# Results for crystals of space group P2/m: formation energy, effective electron mass, effective hole mass and band gap

Calculated values of formation energy, effective electron mass, effective hole mass and band gap follow for 13 crystals of space group P2/m. Method: r2SCAN. Program: VASP 6.6.1.

| crystal | formation energy (eV/atom) | electron mass (mₑ) | hole mass (mₑ) | band gap (eV) |
|---|---|---|---|---|
| CsKPtC2 | −0.2016 | 0.26 | 0.40 | 0.78 |
| Zr3HfSn4S16 | −1.0887 | 0.26 | 0.73 | 0.70 |
| GaInAg2O4 | −1.3325 | 0.32 | 0.73 | 0.76 |
| YAl5N6 | −1.3939 | 0.45 | 0.54 | 2.39 |
| Y6ScBN8 | −1.4436 | 0.24 | 0.43 | 0.74 |
| Y2ScInN4 | −1.5172 | 0.32 | 0.45 | 1.21 |
| YSc2InN4 | −1.5562 | 0.33 | 0.44 | 1.21 |
| Y6ScInN8 | −1.7688 | 0.28 | 0.49 | 0.91 |
| AlInCu2O4 | −1.7762 | 0.57 | 1.16 | 1.40 |
| Sc5InN6 | −1.8189 | 0.32 | 0.47 | 0.92 |
| SiSn3O8 | −2.0549 | 0.25 | 1.62 | 2.21 |
| Mg4GeSnO8 | −2.5213 | 0.34 | 1.71 | 3.93 |
| Zr3SiO8 | −3.4055 | 0.73 | 2.12 | 3.19 |

- Crystals with a larger band gap mostly have a larger effective electron mass as well.
- SiSn3O8 and GaInAg2O4 go against this. SiSn3O8 has the larger band gap (2.21 eV against 0.76 eV), yet its effective electron mass is smaller: 0.25 mₑ against 0.32 mₑ.
- Grouped by whether they contain oxygen: mean effective electron mass is 0.44 mₑ for the 5 that do and 0.31 mₑ for those that do not.
- The effective electron mass ranges from 0.24 mₑ for Y6ScBN8 to 0.73 mₑ for Zr3SiO8.